**Change in volume per atom, substitution energy and density of states near the Fermi level across a set of tungsten-doped crystals**

Using HSE06 in the unnamed plane-wave code, change in volume per atom, substitution energy and density of states near the Fermi level were calculated for 17 tungsten-doped crystals, and the table gives the results.

| crystal | crystal structure | defect | change in volume (%) | substitution energy (eV) | DOS within 0.4 eV of the Fermi level (states/eV per atom) |
|---|---|---|---|---|---|
| Cr23C6 | Fm-3m | W-doped, cell of 29 atoms | 1.65 | -0.12 | 0.5 |
| V3Co | Pm-3n | W-doped, cell of 32 atoms | 0.88 | 0.74 | 0.6 |
| VIr | P4/mmm | W-doped, cell of 32 atoms | 0.81 | 0.49 | 0.7 |
| AlRu | CsCl type | W-doped, cell of 32 atoms | 0.76 | -0.21 | 0.5 |
| V3Pt | Pm-3n | W-doped, cell of 32 atoms | 0.72 | 0.81 | 0.8 |
| Ti4O5 | I4/m | W-doped, cell of 36 atoms | 0.70 | 4.36 | 0.2 |
| VIr3 | Cu3Au type | W-doped, cell of 32 atoms | 0.68 | 0.80 | 0.4 |
| MoSi2 | I4/mmm | W-doped, cell of 27 atoms | 0.11 | 0.54 | 0.1 |
| Al5Mo | P6_322 | W-doped, cell of 36 atoms | 0.02 | 0.54 | 0.2 |
| Ti2MoSi2 | P4/mbm | W-doped, cell of 30 atoms | -0.04 | 0.27 | 0.3 |
| NbB2 | P6/mmm | W-doped, cell of 54 atoms | -0.32 | 2.24 | 0.3 |
| Ta2GaC | P6_3/mmc | W-doped, cell of 32 atoms | -0.40 | 1.40 | 0.3 |
| TaCo3 | Cu3Au type | W-doped, cell of 32 atoms | -0.55 | 1.29 | 0.4 |
| Hf2InN | P6_3/mmc | W-doped, cell of 32 atoms | -1.29 | 2.92 | 0.3 |
| HfB2 | P6/mmm | W-doped, cell of 24 atoms | -1.88 | 2.93 | 0.1 |
| ZrB2 | P6/mmm | W-doped, cell of 24 atoms | -2.33 | 2.95 | 0.1 |
| Sc2C | CdI2 type | W-doped, cell of 27 atoms | -2.84 | 1.45 | 0.6 |

A tendency is clear: where the substitution energy is higher, the change in volume per atom is mostly smaller. Compare W-doped Ti4O5 with W-doped TaCo3: W-doped Ti4O5 has the higher substitution energy, 4.36 eV against 1.29 eV, and still its change in volume per atom (0.70 %) is larger than that of W-doped TaCo3 (-0.55 %). The 3 crystals that contain boron have a mean substitution energy of 2.71 eV, the others one of 1.09 eV.

The defects are neutral, and their energies are for atoms exchanged with the pure elements.